Calculation of maximum atomic spin moments for crystals that contain iron

The table lists the maximum atomic spin moments of 8 crystals that contain iron, as calculated at the PBE level with SIESTA 5.4.2. The mean atomic mass was determined from the formula of each crystal, not from the calculations.

```
crystal      structure  max. spin moment of an atom (μB)  mean atomic mass (u)
Fe2Co3NiO8        R-3m                             3.647                 33.94
FeAl2O4         spinel                             3.500                 24.83
Fe3Pt2            Immm                             2.947                111.54
FeNi3B3             Cc                             1.386                 37.76
Fe3Co       Cu3Au type                             2.631                 56.62
MnFe2CoNi8      P4/mmm                             3.214                 57.93
FeCoB2          Pmc2_1                             1.216                 34.10
Cs2TlFeF6        Fm-3m                             4.126                 64.00
```

The largest maximum atomic spin moment in the table is found for Cs2TlFeF6 (4.126 μB), and the smallest for FeCoB2 (1.216 μB). Within this table, the mean atomic mass shows no recognisable trend with the maximum atomic spin moment.